The table holds calculated work function, surface energy and mean nearest-neighbour distance for 9 films that contain boron. All runs used PBEsol in VASP 6.6.1.

```
crystal         crystal structure    film  work function (eV)  surface energy (J/m²)  mean nearest-neighbour distance (Å)
B2PN(11-20)                   R3m   4.3 Å                5.53                    1.1                                 1.61
AlBSbN(11-20)                 R3m  10.2 Å                4.15                    0.5                                 1.79
FeCoB2(010)                Pmc2_1   3.9 Å                4.77                    3.3                                 1.86
WB2(10-10)               P6_3/mmc  10.1 Å                4.49                    3.5                                 1.90
AlB2(10-11)                P6/mmm  12.2 Å                4.58                    1.8                                 1.91
MoB(001)                     Cmcm   6.1 Å                4.37                    3.8                                 2.02
GaBSbAs(11-20)                R3m   5.8 Å                4.97                    0.9                                 2.20
NbSi2B(11-20)                 R3m   7.8 Å                4.39                    1.8                                 2.21
HfTaB2(110)                P4/mmm   7.0 Å                5.04                    2.5                                 2.30
```

Of all entries, B2PN(11-20) shows the largest work function, 5.53 eV. At the other end is AlBSbN(11-20), with 4.15 eV. Sorting by surface energy does not bring the work function into any recognisable order.